The following table reports calculated values of the density of states near the Fermi level and Fermi velocity for 7 crystals of the CsCl type, obtained at the PBEsol+SOC level in Elk. The crystal structures used here had previously been relaxed with PBE. Only the mean atomic mass is independent of the calculations, being determined by the formula alone.

```
crystal  DOS within 0.2 eV of the Fermi level (states/eV per atom)  mean Fermi velocity (×10⁵ m/s)  mean atomic mass (u)
LiCu                                                          0.30                           9.134                  35.2
ZnCu                                                          0.25                          13.336                  64.5
TiRh                                                          1.40                           3.427                  75.4
FeRh                                                          1.02                           2.891                  79.4
CdCu                                                          0.27                          13.758                  88.0
InRh                                                          0.59                           3.939                 108.9
CuHg                                                          0.27                          13.299                 132.1
```

On the whole, the density of states near the Fermi level and the Fermi velocity move in opposite directions: where the density of states near the Fermi level is higher, the Fermi velocity is usually lower. One departure from the trend concerns TiRh and FeRh. Although the density of states near the Fermi level of TiRh is higher, at 1.40 states/eV per atom compared with 1.02 states/eV per atom, its Fermi velocity is higher, 3.427 ×10⁵ m/s against 2.891 ×10⁵ m/s. Averaged over the 4 crystals that contain copper, the density of states near the Fermi level is 0.27 states/eV per atom, while the other crystals average 1.00 states/eV per atom.